**Crystals that contain germanium compared by Debye temperature and minimum optical phonon frequency**

Calculated values only: Debye temperature and minimum optical phonon frequency of 10 crystals that contain germanium, obtained with UPET at the PET-OMAD-S level.

\begin{tabular}{lrrr}
\hline
crystal & structure & elastic Debye temperature (K) & min. optical phonon at Γ (cm⁻¹) \\
\hline
Ge2SnPb & P-4m2 & 174.65 & 20.8 \\
Cu2HgGeTeSeS2 & Cm & 220.47 & 32.8 \\
Si5Ge3Sn4 & Cm & 268.54 & 24.9 \\
Ge4TeS3 & R-3m & 315.98 & -93.6 \\
Si4Ge5Sn & Imm2 & 346.14 & 50.4 \\
Si5Ge7P16 & P1 & 352.20 & 51.1 \\
Mg2ZnGeS4 & P4mm & 450.81 & 35.2 \\
Si2Ge3SnN8 & Pm & 570.88 & 93.4 \\
GeO2 & I4\_1/amd & 606.74 & 191.3 \\
Si4GeSn2C5 & Cm & 619.48 & 104.9 \\
\hline
\end{tabular}

Of all entries, Si4GeSn2C5 has the highest Debye temperature (619.48 K) and Ge2SnPb the lowest (174.65 K). Sorting by minimum optical phonon frequency puts the crystals roughly, but not strictly, in order of rising Debye temperature. Not every pair fits. Cu2HgGeTeSeS2 has 32.8 cm⁻¹ for the minimum optical phonon frequency and Ge4TeS3 has −93.6 cm⁻¹, but the Debye temperature of Cu2HgGeTeSeS2 (220.47 K) is lower than that of Ge4TeS3 (315.98 K). Negative values in the phonon frequencies below are imaginary frequencies written with a minus sign. Where one appears, the structure is not stable as given. Calculations of this kind do not show whether all of these crystals can be made. Some exist only on paper.